**Crystals of four elements: minimum direct gaps**

The minimum direct gaps given here for 6 crystals of four elements are results of N12 calculations carried out with VASP. All structures had been relaxed with r2SCAN before the values were calculated. Mean atomic masses are taken from the chemical formula and are not results of the calculations.

```
crystal    structure  minimum direct gap (eV)  mean atomic mass (u)
InPSe2S2          C2                      2.0                  61.3
GaPSe2S2          C2                      2.1                  53.8
Lu2ScAlO6       C2/m                      4.0                  51.8
ScPSe2S2          C2                      1.0                  49.7
AlPSe2S2          C2                      1.9                  46.7
MgGa2SiN4      I-42m                      3.2                  31.0
```

The mean atomic mass and the minimum direct gap do not appear to be related in any clear way here. Among the crystals listed, the minimum direct gap is largest for Lu2ScAlO6 at 4.0 eV and smallest for ScPSe2S2 at 1.0 eV.

It cannot be concluded from these calculations that all of the crystals can be made. Several exist only on paper.